The table gives band gaps for 7 crystals of space group I4/mcm, calculated with PBE in PySCF 2.15.1. The mean atomic mass comes from the formula, not from the calculations.

```json
[
  {"crystal": "CaTiO3", "band gap (eV)": 2.26, "mean atomic mass (u)": 27},
  {"crystal": "SrTiO3", "band gap (eV)": 1.86, "mean atomic mass (u)": 37},
  {"crystal": "LaAlO3", "band gap (eV)": 3.41, "mean atomic mass (u)": 43},
  {"crystal": "CsPbCl3", "band gap (eV)": 2.27, "mean atomic mass (u)": 89},
  {"crystal": "CsSn2Br5", "band gap (eV)": 2.39, "mean atomic mass (u)": 96},
  {"crystal": "CsBa2Br5", "band gap (eV)": 4.43, "mean atomic mass (u)": 101},
  {"crystal": "CsPb2Br5", "band gap (eV)": 3.02, "mean atomic mass (u)": 118}
]
```

On the whole, the mean atomic mass is higher where the band gap is larger. Not every pair follows the tendency. LaAlO3 has a larger band gap than CsSn2Br5 (3.41 eV and 2.39 eV), but its mean atomic mass is lower (43 u and 96 u).

Mean band gap: 3.28 eV for the 3 crystals that contain bromine, 2.45 eV for the rest. CaTiO3 and CsPbCl3 have nearly the same band gap (2.26 eV and 2.27 eV) but clearly different mean atomic mass: 27 u against 89 u. The band gap ranges from 1.86 eV for SrTiO3 to 4.43 eV for CsBa2Br5.